The table below lists the electron affinity and minimum direct gap of 11 films that contain indium, as they were calculated with HSE06@PBE in GPAW. Relaxation of the crystal structures had been carried out earlier, with PBEsol.

\begin{tabular}{lrrrr}
\hline
crystal & crystal structure & film & electron affinity (eV) & minimum direct gap (eV) \\
\hline
In2PBr(100) & Pmn2\_1 & 6.2 Å & 4.3 & 0.645 \\
AlGaInAs3(110) & C222\_1 & 16.5 Å & 4.2 & 0.775 \\
In2SbP(110) & – & 8 Å, Sb at the surface & 3.5 & 1.174 \\
In2AsP(11-20) & R3m & 6.3 Å & 4.4 & 1.385 \\
InAlSb2(11-20) & P3m1 & 6.7 Å & 4.3 & 1.474 \\
GaInP2(11-20) & R3m & 7.9 Å & 3.9 & 1.513 \\
AlGa4InAs6(010) & Cm & 18.2 Å & 3.9 & 1.600 \\
InSe(001) & Pnnm & 4.1 Å & 3.9 & 1.920 \\
CsInSe3(010) & P2\_1/c & 11.8 Å & 2.7 & 2.582 \\
LiInAsCl(11-20) & R3m & 4.2 Å & 3.0 & 2.964 \\
Al8In2O15(0001) & – & 11 Å, In at the surface & 2.2 & 3.686 \\
\hline
\end{tabular}

The electron affinity and the minimum direct gap largely ran against each other: a larger electron affinity usually came with a smaller minimum direct gap. An exception was found in In2AsP(11-20) and AlGaInAs3(110). Although the electron affinity was larger for In2AsP(11-20) (4.4 eV) than for AlGaInAs3(110) (4.2 eV), the minimum direct gap of In2AsP(11-20) was larger: 1.385 eV against 0.775 eV. A further exception was InAlSb2(11-20). Its electron affinity (4.3 eV) was larger than that of In2SbP(110) (3.5 eV), yet its minimum direct gap (1.474 eV) was larger than the 1.174 eV found for In2SbP(110). Of all the crystals listed, In2AsP(11-20) had the largest electron affinity and Al8In2O15(0001) the smallest.